Calculated values of volume per atom and formation energy for 8 crystals of space group P-62m that contain bismuth are collected in the table. The calculations used PBEsol in VASP.

| crystal | volume per atom (Å³) | formation energy (eV/atom) |
|---|---|---|
| SnBi5 | 29.6 | 0.08 |
| InBi5 | 29.5 | 0.07 |
| CaHgBi | 28.9 | -0.54 |
| GaBi5 | 28.7 | 0.10 |
| Hf3Bi2S3 | 23.3 | -0.85 |
| ZrRuBi | 19.7 | -0.14 |
| Re3Bi2S3 | 19.2 | 0.55 |
| Li6CoBi2 | 18.6 | -0.08 |

Comparing the volume per atom with the formation energy row by row gives no clear pattern. For CaHgBi and GaBi5, similar values of volume per atom, 28.9 Å³ and 28.7 Å³, come with distinct values of formation energy, -0.54 eV/atom and 0.10 eV/atom. SnBi5 shows the largest volume per atom here (29.6 Å³), Li6CoBi2 the smallest (18.6 Å³).